## Calculated band gaps of crystals that contain oxygen

The table lists the band gaps of 15 crystals that contain oxygen, calculated with LDA in the unnamed code. The mean atomic mass is fixed by the formula and does not depend on the calculations.

| crystal | band gap (eV) | mean atomic mass (u) |
|---|---|---|
| Na2WO4 (spinel) | 5.11 | 42.0 |
| WO3 (P6/mmm) | 0.59 | 58.0 |
| SnO2 (Pa-3) | 1.09 | 50.2 |
| Ta2O5 (Pbam) | 2.13 | 63.1 |
| CaTiO3 (Cmcm) | 2.20 | 27.2 |
| Al2O3 (Pbcn) | 5.89 | 20.4 |
| WO3 (Pbcm) | 1.09 | 58.0 |
| TiO2 (P2_1/c) | 2.19 | 26.6 |
| LaCrO3 (cubic perovskite) | 0.55 | 47.8 |
| ZnSnO3 (R3c) | 1.45 | 46.4 |
| SnO2 (Pm) | 1.12 | 50.2 |
| SiO2 (C222_1) | 5.55 | 20.0 |
| TiO2 (Pnma) | 2.61 | 26.6 |
| ErVO4 (I4_1/amd) | 0.11 | 47.0 |
| CaTiO3 (I4/mcm) | 2.39 | 27.2 |

The band gap ranges from 0.11 eV for ErVO4 to 5.89 eV for Al2O3. Crystals with a higher mean atomic mass tend to have a smaller band gap. An exception is Ta2O5: its mean atomic mass is higher than that of ErVO4 (63.1 u against 47.0 u), yet its band gap is larger (2.13 eV against 0.11 eV).